**Summary of computed surface energy, electron affinity and minimum direct gap for films with (001) faces**

We calculated the surface energy, electron affinity and minimum direct gap of 9 films with (001) faces with PBEsol as implemented in SIESTA, and the values are collected in the table.

| crystal | crystal structure | film | surface energy (J/m²) | electron affinity (eV) | minimum direct gap (eV) |
|---|---|---|---|---|---|
| TaCuS3(001) | Pnma | 11.7 Å | 0.256 | 5.218 | 0.40 |
| TaAgS3(001) | Pnma | 12.3 Å | 0.203 | 5.344 | 0.42 |
| ZnP2(001) | P4_12_12 | 9.2 Å | 0.661 | 3.390 | 1.74 |
| HfNb2O6(001) | P4_2/mnm | 4.5 Å | 1.561 | 2.957 | 1.80 |
| AgCl(001) | rock salt | 21.8 Å | 0.241 | 4.430 | 2.28 |
| YTaO4(001) | P2_1 | 10.6 Å | 1.979 | 0.327 | 3.28 |
| K4NaCl5(001) | I4/m | 9.2 Å | 0.173 | 0.627 | 5.34 |
| CsClO4(001) | F-43m | 8.1 Å | 0.087 | 1.401 | 5.62 |
| NaF(001) | rock salt | 9.3 Å | 0.338 | 0.614 | 6.07 |

The largest minimum direct gap in the set belonged to NaF(001), at 6.07 eV, while TaCuS3(001) had the smallest minimum direct gap, at 0.40 eV. A tendency was seen for the minimum direct gap to be smaller in crystals with a larger electron affinity. The trend was broken by CsClO4(001) and YTaO4(001): although the electron affinity was larger for CsClO4(001) (1.401 eV) than for YTaO4(001) (0.327 eV), the minimum direct gap of CsClO4(001) was larger, at 5.62 eV against 3.28 eV.